**Computed density and volume per atom for crystals that contain zinc**

This table brings together 8 crystals that contain zinc and reports their density and volume per atom, which we compute with rigid-ion Morse in LAMMPS. The mean atomic mass does not come from the calculations but follows directly from the formula.

```
crystal        structure  density (g/cm³)  mean atomic mass (u)  volume per atom (Å³)
ZnSiO3              Ibam             3.34                    28                14.058
ZnSn2O5             Cmcm             6.17                    48                12.878
Mg2Zn3O5             R3m             4.56                    32                11.833
MgZn3O4               Cc             5.03                    36                11.736
Zn2SiO4            I-42d             4.67                    32                11.328
Ca2ZnCoSi4O12         C2             3.77                    25                11.203
Mg2ZnO3            P-6m2             4.04                    27                11.109
Li4MgZnSiGeO8         Pm             3.38                    22                10.618
```

Of all entries, ZnSiO3 shows the largest volume per atom (14.058 Å³), while Li4MgZnSiGeO8 shows the smallest (10.618 Å³). Crystals with a larger volume per atom tend to have a higher mean atomic mass as well. One exception involves ZnSiO3 and MgZn3O4. Although ZnSiO3 has the larger volume per atom, with 14.058 Å³ against 11.736 Å³, its mean atomic mass of 28 u is lower than that of MgZn3O4, 36 u. The 4 crystals that contain magnesium have a mean volume per atom of 11.324 Å³, the others one of 12.367 Å³.